## Band gaps of crystals that contain oxygen

For 8 crystals that contain oxygen I calculated the band gaps with DD-PBE0, using VASP. The results are in the table below. Before these calculations, the structures had been relaxed with HSE06. The mean atomic mass needs no calculation and follows directly from each formula.

| crystal | structure | mean atomic mass (u) | band gap (eV) |
|---|---|---|---|
| BiFeO3 | R3c | 62.56 | 2.060 |
| ZrTiO4 | I-4m2 | 33.85 | 3.863 |
| Zn4SiGeO8 | I-4 | 35.02 | 5.183 |
| Ba4ZrHfTi2O12 | I4/mmm | 55.34 | 3.397 |
| AlCuO2 | R-3m | 30.63 | 3.534 |
| SnPbO3 | I4/mcm | 74.78 | 2.961 |
| Zn2GeO4 | I-42d | 38.20 | 4.594 |
| BaTiO3 | P4mm | 46.64 | 3.344 |

- Sorting by mean atomic mass puts the crystals roughly, but not exactly, in order of falling band gap.
- One case against the trend: for Zn4SiGeO8 the mean atomic mass is 35.02 u and the band gap is 5.183 eV, for AlCuO2 the mean atomic mass is 30.63 u and the band gap is 3.534 eV. The higher mean atomic mass here comes with the larger band gap.
- Of all entries, Zn4SiGeO8 has the largest band gap, at 5.183 eV, and BiFeO3 has the smallest, at 2.060 eV.